This table brings together the distance to the site's neighbours and change in volume per atom of 15 point defects in crystals that contain tellurium. The numbers come from calculations with r2SCAN in VASP 6.6.1.

| crystal | crystal structure | defect | mean distance to neighbours (Å) | change in volume (%) |
|---|---|---|---|---|
| PbTe | rock salt | Hf-doped, cell of 32 atoms | 2.9547 | −1.0 |
| RhTe2 | Pa-3 | I-doped, cell of 24 atoms | 2.8809 | 0.8 |
| Rb2Te | antifluorite | Se-doped, cell of 24 atoms | 3.5732 | −2.1 |
| ZnCu2GeTe4 | I-4 | Au-doped, cell of 40 atoms | 2.6863 | 0.2 |
| Sb4Te5Se | Cm | 12.5% Si | 2.9828 | −2.4 |
| Tl3SbTe3 | R3m | 16.7% Zn | 3.8790 | 1.9 |
| Ga2Te5 | I4/m | Sn-doped, cell of 28 atoms | 2.9069 | 1.3 |
| Ge4Te3Se | Pmc2_1 | 6.25% Sb | 2.6711 | 0.1 |
| Mg2ZnCdTe4 | Cm | 25% In | 2.9535 | 2.4 |
| ZnHg2Te3 | Imm2 | 6.67% Bi | 2.7442 | 0.2 |
| Hg4Te3Se | P-43m | 8.33% Sb | 2.7214 | −0.4 |
| Zn3CdTeS3 | P3m1 | As-doped, cell of 32 atoms | 2.3954 | −2.1 |
| SnTe | rock salt | I-doped, cell of 32 atoms | 3.3216 | 1.2 |
| CdHg3Te4 | Pmm2 | 16.7% Ga | 2.7210 | −0.6 |
| Cd6TeSe5 | P3m1 | In-doped, cell of 36 atoms | 2.7276 | 1.0 |

We see no clear connection between the distance to the site's neighbours and the change in volume per atom across these crystals. The mean distance to the site's neighbours is 2.6949 Å among the 4 crystals that contain zinc and 3.0309 Å among the rest. At the top of the range, the distance to the site's neighbours of Tl3SbTe3 with 16.7% Zn is largest, at 3.8790 Å. At the bottom sits As-doped Zn3CdTeS3, with 2.3954 Å.